Computed net spin moment per atom, formation energy and volume per atom for crystals that contain strontium

For 14 crystals that contain strontium, the net spin moment per atom, formation energy and volume per atom were calculated with PBE+U, using VASP, and are collected in the table. The mean atomic mass was obtained from the formula, not from the calculations. Calculations of this kind leave open whether all of these crystals can be made, and some of them exist only on paper.

| crystal | structure | net moment per atom (μB) | formation energy (eV/atom) | volume per atom (Å³) | mean atomic mass (u) |
|---|---|---|---|---|---|
| Sr2VFeO5 | Fmm2 | 0.000 | −2.629 | 14.2 | 40.22 |
| Sr4VCr6O16 | Imm2 | 0.037 | −2.395 | 17.4 | 35.90 |
| SrEu2Cd8Sn3 | Pnnm | 0.000 | −0.336 | 27.3 | 117.64 |
| Sr3Mn2WO9 | P6_3mc | 0.533 | −2.650 | 13.4 | 46.70 |
| BaSrVO4 | Pna2_1 | 0.143 | −2.985 | 16.3 | 48.56 |
| SrTlNiF6 | P-31c | 0.000 | −2.809 | 16.6 | 51.63 |
| Sr2Cr3O8 | C2/m | 0.462 | −2.491 | 13.2 | 35.32 |
| SrCoSn2O6 | C2/c | 0.300 | −2.145 | 13.8 | 48.00 |
| SrLaMn4O7 | P2_1 | 0.077 | −2.485 | 15.1 | 42.94 |
| Sr2LaNiO5 | Cmc2_1 | 0.000 | −2.698 | 16.8 | 50.32 |
| Sr2CaCr2O6 | I4/mmm | 0.545 | −2.790 | 13.6 | 37.75 |
| Sr2V6O13 | Cm | 0.381 | −2.687 | 12.6 | 32.80 |
| Sr3MnGaO6 | C2/c | 0.000 | −2.701 | 13.9 | 43.96 |
| SrCrB3O7 | Cmme | 0.250 | −2.925 | 9.4 | 23.67 |

Crystals with a larger net spin moment per atom mostly have a smaller volume per atom. Not all crystals follow this pattern. For Sr2CaCr2O6, the net spin moment per atom is 0.545 μB and thus larger than the 0.250 μB of SrCrB3O7, while the volume per atom of Sr2CaCr2O6 (13.6 Å³) is larger than that of SrCrB3O7 (9.4 Å³).